Calculated change in volume per atom and distance to the site's neighbours of point defects in crystals that contain gallium

For 11 point defects in crystals that contain gallium we ran PET-OMat-S calculations in UPET. The table shows the resulting change in volume per atom and distance to the site's neighbours.

```
crystal     crystal structure                      defect  change in volume (%)  mean distance to neighbours (Å)
ZrGa6W                   C2/m                    16.7% Ge                   1.2                            2.867
GaIn2Sb3                 P3m1  Mg-doped, cell of 24 atoms                   0.7                            2.829
LiGa2AgTe4                I-4  Mn-doped, cell of 32 atoms                  -0.1                            2.744
MnGaGe                 P4/nmm                    12.5% Ti                   2.4                            2.712
Ga2InSb2P                P3m1  Sn-doped, cell of 24 atoms                  -0.5                            2.666
Ga3As2P                    Cm  Ge-doped, cell of 36 atoms                   0.8                            2.431
AlGaAsP                  P3m1  Ge-doped, cell of 36 atoms                   0.4                            2.423
ScAl2GaN4                Pmm2                    12.5% Cd                   3.1                            2.330
AlGaIn2N4                 I-4  Hg-doped, cell of 32 atoms                   2.7                            2.272
Hf3GaC                   Cmcm                    16.7% Mn                  -4.8                            2.075
GaAlN2                  P-4m2  Mg-doped, cell of 32 atoms                   1.8                            2.058
```

In this table there is no clear relation between distance to the site's neighbours and change in volume per atom. Hf3GaC with 16.7% Mn and Mg-doped GaAlN2 have nearly the same distance to the site's neighbours (2.075 Å and 2.058 Å), but their change in volume per atom differs clearly: -4.8 % against 1.8 %. The distance to the site's neighbours ranges from 2.058 Å for Mg-doped GaAlN2 up to 2.867 Å for ZrGa6W with 16.7% Ge. Averaged over the 3 crystals that contain nitrogen, the distance to the site's neighbours is 2.220 Å, compared with 2.593 Å for the rest.